For 7 films that contain magnesium, the minimum direct gap, ionisation energy and electron affinity were calculated with HSE06@PBE, using GPAW 26.7.0, and are collected in the table. The crystal structures had been relaxed beforehand with PBEsol.

| crystal | crystal structure | film | minimum direct gap (eV) | ionisation energy (eV) | electron affinity (eV) |
|---|---|---|---|---|---|
| MgZn3O4(11-20) | P3m1 | 6.5 Å | 3.6 | 7.4 | 3.85 |
| Mg2Zn3CdO6(10-10) | P31m | 14.9 Å | 3.1 | 7.2 | 4.04 |
| MgCdSeS(11-20) | P3m1 | 16.7 Å | 3.0 | 6.8 | 3.87 |
| MgZnO2(010) | Pmc2_1 | 16.8 Å | 3.4 | 6.7 | 3.23 |
| Mg10Zn3Sn2O15(100) | – | 13 Å, Sn at the surface | 2.7 | 6.6 | 4.14 |
| MgCd2Se3(100) | I-4m2 | 4.3 Å | 3.0 | 6.5 | 3.48 |
| Mg3Te2Se(110) | – | 12 Å, Se at the surface | 1.4 | 5.0 | 3.70 |

Where the ionisation energy is higher, the minimum direct gap is usually larger too. An exception is seen for Mg2Zn3CdO6(10-10) and MgZnO2(010): Mg2Zn3CdO6(10-10) has the higher ionisation energy of the two (7.2 eV against 6.7 eV), yet its minimum direct gap is smaller (3.1 eV against 3.4 eV). The ionisation energy ranges from 5.0 eV for Mg3Te2Se(110) to 7.4 eV for MgZn3O4(11-20). Among the listed crystals, 3 contain selenium. Their mean ionisation energy is 6.1 eV, compared with 7.0 eV for the rest.